Calculated distance to the site's neighbours and substitution energy for tin-doped crystals

All 9 tin-doped crystals in the table were run through VASP with PBE to obtain their distance to the site's neighbours and substitution energy.

```json
[
  {"crystal": "NaBiTe2", "crystal structure": "R-3m", "defect": "Sn-doped, cell of 28 atoms", "mean distance to neighbours (Å)": 3.118, "substitution energy (eV)": 0.42},
  {"crystal": "Al8Cu2PtIr", "crystal structure": "C222", "defect": "Sn-doped, cell of 36 atoms", "mean distance to neighbours (Å)": 3.051, "substitution energy (eV)": 0.68},
  {"crystal": "Sc4Se3S3", "crystal structure": "–", "defect": "Sn-doped, sheet, cell of 20 atoms", "mean distance to neighbours (Å)": 2.828, "substitution energy (eV)": 3.83},
  {"crystal": "AlInSbAs", "crystal structure": "R3m", "defect": "Sn-doped, cell of 28 atoms", "mean distance to neighbours (Å)": 2.791, "substitution energy (eV)": 0.85},
  {"crystal": "WSi2", "crystal structure": "I4/mmm", "defect": "Sn-doped, cell of 27 atoms", "mean distance to neighbours (Å)": 2.719, "substitution energy (eV)": 2.28},
  {"crystal": "CaAlSi", "crystal structure": "P-6m2", "defect": "Sn-doped, cell of 24 atoms", "mean distance to neighbours (Å)": 2.578, "substitution energy (eV)": 0.35},
  {"crystal": "TaNbC2", "crystal structure": "P-6m2", "defect": "Sn-doped, cell of 36 atoms", "mean distance to neighbours (Å)": 2.457, "substitution energy (eV)": 3.10},
  {"crystal": "YSc2InN4", "crystal structure": "I4/mmm", "defect": "Sn-doped, cell of 32 atoms", "mean distance to neighbours (Å)": 2.328, "substitution energy (eV)": 5.09},
  {"crystal": "Fe2BiSbO6", "crystal structure": "R3", "defect": "Sn-doped, cell of 40 atoms", "mean distance to neighbours (Å)": 2.103, "substitution energy (eV)": -0.16}
]
```

Looking down the distance to the site's neighbours column, the values run from 2.103 Å for Sn-doped Fe2BiSbO6 to 3.118 Å for Sn-doped NaBiTe2. Knowing the substitution energy of a crystal here says little about its distance to the site's neighbours.

These are neutral defects, with energies given for exchange of atoms with the pure elements.